Below, 8 crystals of space group P2/m that contain nitrogen with their Debye temperature, lattice parameter b and lattice parameter a, each value calculated at the PET-MAD-S 1.6 level in UPET.

```
crystal,elastic Debye temperature (K),b (Å),a (Å)
Y2ScInN4,580.83,3.37,5.77
YSc2InN4,647.36,3.29,5.65
Y2ScGaN4,583.70,3.28,5.70
Y2ScAlN4,663.20,3.26,5.66
YSc5N6,830.14,3.22,5.59
YGa2InN4,498.95,3.22,5.46
ZrHfTiN3,582.24,3.16,5.49
Ti8CN3,710.38,3.04,4.97
```

Lattice parameter a ranges from 4.97 Å for Ti8CN3 to 5.77 Å for Y2ScInN4. As a rule, lattice parameter b and lattice parameter a go up together here: a larger lattice parameter b mostly comes with a larger lattice parameter a. YSc2InN4 goes against this: its lattice parameter b is larger than that of Y2ScGaN4 (3.29 Å against 3.28 Å), yet its lattice parameter a is smaller (5.65 Å against 5.70 Å). Lattice parameter a increases steadily down the group: Y2ScAlN4 5.66 Å, Y2ScGaN4 5.70 Å, Y2ScInN4 5.77 Å. These results don't establish that all the crystals can be made. A few exist only on paper.